The table lists density of states near the Fermi level and Fermi velocity for 16 crystals of the Cu3Au type, calculated with PBEsol in Elk. Structures were relaxed beforehand with PBE. Unlike the other columns, the mean atomic mass needs no calculation: the formula fixes it.

| crystal | mean atomic mass (u) | DOS within 0.2 eV of the Fermi level (states/eV per atom) | mean Fermi velocity (×10⁵ m/s) |
|---|---|---|---|
| LiAl3 | 22.0 | 0.32 | 11.953 |
| Mg3Al | 25.0 | 0.41 | 10.088 |
| Li3In | 33.9 | 0.44 | 8.061 |
| AlNi3 | 50.8 | 0.90 | 2.339 |
| MnNi3 | 57.8 | 1.12 | 2.439 |
| MnZn3 | 62.8 | 0.58 | 5.030 |
| NbCo3 | 67.4 | 1.05 | 2.487 |
| ScPd3 | 91.1 | 0.66 | 3.672 |
| ScIn3 | 97.4 | 0.49 | 6.535 |
| InCd3 | 113.0 | 0.37 | 12.880 |
| ScPt3 | 157.5 | 0.70 | 3.815 |
| MnPt3 | 160.0 | 0.84 | 4.003 |
| GaPt3 | 163.7 | 0.67 | 3.414 |
| Au3Pd | 174.3 | 0.34 | 7.992 |
| InPt3 | 175.0 | 0.78 | 3.809 |
| Pt3Sn | 176.0 | 0.30 | 2.990 |

The density of states near the Fermi level spans 0.30 states/eV per atom (Pt3Sn) to 1.12 states/eV per atom (MnNi3). Crystals with a higher density of states near the Fermi level mostly have a lower Fermi velocity. Not every pair follows this. For MnZn3 the density of states near the Fermi level is 0.58 states/eV per atom, for Pt3Sn it is 0.30 states/eV per atom, yet the Fermi velocity of MnZn3, at 5.030 ×10⁵ m/s, is higher than the 2.990 ×10⁵ m/s of Pt3Sn. MnPt3 against ScPd3 breaks the tendency too. The density of states near the Fermi level of MnPt3 is higher (0.84 states/eV per atom vs. 0.66 states/eV per atom), but its Fermi velocity, 4.003 ×10⁵ m/s, is higher than the 3.672 ×10⁵ m/s of ScPd3. Averaged over the 3 crystals that contain manganese, the density of states near the Fermi level is 0.85 states/eV per atom, against 0.57 states/eV per atom for the remaining ones.